The table below lists the distance to the site's neighbours, change in volume per atom and maximum gap near the Fermi level of 10 point defects in crystals that contain carbon, calculated with PBEsol in VASP.

```
crystal	crystal structure	defect	mean distance to neighbours (Å)	change in volume (%)	max. gap near the Fermi level (eV)
SiC	zinc blende	12.5% N	1.92	-1.5	0.7
Si4SnC5	R3m	5% N	1.95	-0.6	0.8
Si3SnC4	P3m1	6.25% N	1.96	-0.5	0.2
HfC	P6_3mc	25% V	1.99	-0.4	0.4
Si5SnC6	Cm	Ge-doped, cell of 36 atoms	2.00	0.7	1.9
HfSiC2	R3m	Ta-doped, cell of 28 atoms	2.04	-0.9	1.1
Al4C3	R-3m	Mg-doped, cell of 28 atoms	2.12	1.5	1.1
TiSiC2	P3m1	11.1% In	2.19	2.5	0.5
Mg2C3	Pnnm	Y-doped, cell of 40 atoms	2.41	1.6	1.3
SnC	P6_3mc	P-doped, cell of 32 atoms	2.45	3.7	0.5
```

The largest distance to the site's neighbours in the table is found for P-doped SnC (2.45 Å), and the smallest distance to the site's neighbours for SiC with 12.5% N (1.92 Å). Where a crystal has a larger distance to the site's neighbours than another, its change in volume per atom is in most cases larger as well. An exception is found for Ta-doped HfSiC2 and Si3SnC4 with 6.25% N: Ta-doped HfSiC2 has the larger distance to the site's neighbours of the two (2.04 Å against 1.96 Å), yet its change in volume per atom is smaller (−0.9 % against −0.5 %). A mean distance to the site's neighbours of 2.01 Å is obtained for the 6 crystals that contain silicon, compared with 2.24 Å for the others.